Calculated formation energy and band gap for crystals of space group C2/c

The table lists the formation energy and band gap of 17 crystals of space group C2/c, calculated with LDA in Quantum ESPRESSO. The mean atomic mass is not a result of the calculations but follows from the formula.

| crystal | formation energy (eV/atom) | band gap (eV) | mean atomic mass (u) |
|---|---|---|---|
| BaS2 | -1.60 | 1.36 | 67.15 |
| Li2CuO2 | -1.47 | 0.00 | 21.88 |
| Hf3SnO8 | -3.45 | 3.85 | 65.18 |
| YNbO4 | -3.57 | 3.51 | 40.97 |
| LaNbO4 | -3.51 | 3.53 | 49.30 |
| PdAs2 | -0.27 | 0.32 | 85.42 |
| BaSe2 | -1.41 | 0.48 | 98.42 |
| Ta3WC4 | -0.47 | 0.00 | 96.84 |
| Li2TaNbO6 | -2.91 | 3.67 | 38.37 |
| Mo2F5 | -1.91 | 0.00 | 40.98 |
| MgSiO3 | -3.19 | 4.72 | 20.08 |
| RhRu2 | 0.00 | 0.00 | 101.68 |
| Cr2F5 | -2.50 | 0.15 | 28.43 |
| CoRu2 | 0.06 | 0.00 | 87.02 |
| W2F5 | -1.63 | 0.00 | 66.10 |
| NiAs2 | -0.15 | 0.29 | 69.51 |
| IrRu2 | -0.05 | 0.00 | 131.45 |

The formation energy ranges from -3.57 eV/atom for YNbO4 to 0.06 eV/atom for CoRu2. In most pairs of crystals, the one with the higher mean atomic mass also has the higher formation energy. Hf3SnO8 and Li2CuO2 go against this tendency: Hf3SnO8 has the higher mean atomic mass (65.18 u against 21.88 u), yet its formation energy is lower (-3.45 eV/atom against -1.47 eV/atom). We split the table: the 6 crystals that contain oxygen average -3.02 eV/atom in formation energy, the others -0.90 eV/atom.